For 12 crystals of space group P-4m2 that contain platinum, the maximum atomic spin moment and density of states near the Fermi level were calculated with r2SCAN, using VASP, and are listed in the table. Structural relaxation was done beforehand, with PBE.

| crystal | max. spin moment of an atom (μB) | DOS within 0.2 eV of the Fermi level (states/eV per atom) |
|---|---|---|
| MnCoPd3Pt3 | 4.1 | 0.742 |
| Fe3Pd3Pt2 | 3.3 | 0.700 |
| Fe3Ni3Pt2 | 3.2 | 0.700 |
| FeNi3PdPt3 | 3.3 | 0.694 |
| Fe2Pd3Pt3 | 3.5 | 0.666 |
| Fe2Co3Pt3 | 3.3 | 0.614 |
| MnCoNi3Pt3 | 4.0 | 0.609 |
| Fe2Ni3Pt3 | 3.4 | 0.600 |
| MnFe3CoPt3 | 3.9 | 0.582 |
| Hf2CoPt3Si4 | 1.1 | 0.455 |
| MnFeNi4Pt2 | 3.8 | 0.439 |
| MnFeNi3Pt3 | 4.0 | 0.423 |

Across these entries, the maximum atomic spin moment and the density of states near the Fermi level vary without an evident pattern between them. On average, the maximum atomic spin moment is 4.0 μB for the 5 crystals that contain manganese, and 3.0 μB for the rest. At 4.1 μB, the maximum atomic spin moment of MnCoPd3Pt3 is the largest in the set. At the other end is Hf2CoPt3Si4, with 1.1 μB.